### Properties of films that contain tellurium: band gap, electron affinity and ionisation energy

Listed here are 9 films that contain tellurium with their band gap, electron affinity and ionisation energy. The values were calculated with PBEsol+D3(BJ), using VASP 6.6.1. The geometries were taken from an earlier relaxation with PBEsol.

| crystal | crystal structure | film | band gap (eV) | electron affinity (eV) | ionisation energy (eV) |
|---|---|---|---|---|---|
| Zn2TeS(11-20) | P3m1 | 6.1 Å | 2.1 | 3.5 | 5.63 |
| HgCdTe2(11-20) | P3m1 | 9.2 Å | 1.2 | 4.0 | 5.21 |
| LiTeH(110) | Pmc2_1 | 7.4 Å | 2.7 | 2.5 | 5.13 |
| Sb4Te3Se3(010) | C2/m | 4.1 Å | 1.3 | 3.7 | 5.06 |
| CaTe(001) | rock salt | 15.7 Å | 1.5 | 3.1 | 4.62 |
| Na2Li2TeSe(11-20) | R3m | 11.8 Å | 2.2 | 2.4 | 4.60 |
| Bi2TeO2(101) | – | 8 Å, Bi at the surface | 1.0 | 3.2 | 4.14 |
| K4TeSe(11-20) | R-3m | 5.6 Å | 1.9 | 1.7 | 3.61 |
| LaBiTeO2(101) | – | 8 Å, La at the surface | 1.2 | 1.2 | 2.41 |

- The electron affinity is largest for HgCdTe2(11-20) and smallest for LaBiTeO2(101), the two values being 4.0 eV and 1.2 eV.
- On the whole, the ionisation energy is higher where the electron affinity is larger.
- One exception is Bi2TeO2(101): its electron affinity of 3.2 eV is larger than the 2.5 eV of LiTeH(110), but its ionisation energy, 4.14 eV, is lower than that of LiTeH(110), 5.13 eV.